Calculated here with LDA in SIESTA: electron affinity, minimum direct gap and ionisation energy of 6 films with (100) faces, one row per crystal. The geometries used here come from an earlier relaxation with HSE06.

```
crystal,crystal structure,film,electron affinity (eV),minimum direct gap (eV),ionisation energy (eV)
CdSn4Se5(100),I4/m,9.3 Å,4.082,0.839,4.579
AlCu2BS4(100),I-4,10.1 Å,4.808,1.012,5.638
SrCu2SiS4(100),I-42m,6.1 Å,3.360,1.624,4.983
K2S3(100),Cmc2_1,7.2 Å,2.830,1.652,4.481
SrO2(100),Cmcm,7.7 Å,1.127,2.851,3.946
ScHfTaO6(100),P4_2nm,7.2 Å,4.547,3.406,7.826
```

Sorting by ionisation energy roughly sorts by electron affinity as well, with a higher ionisation energy usually meaning a larger electron affinity. Not every pair follows the tendency. The ionisation energy of SrCu2SiS4(100) is higher than that of CdSn4Se5(100) (4.983 eV versus 4.579 eV), while its electron affinity of 3.360 eV is smaller than the 4.082 eV of CdSn4Se5(100). AlCu2BS4(100) has the largest electron affinity of the set, 4.808 eV, while the smallest electron affinity is that of SrO2(100), 1.127 eV.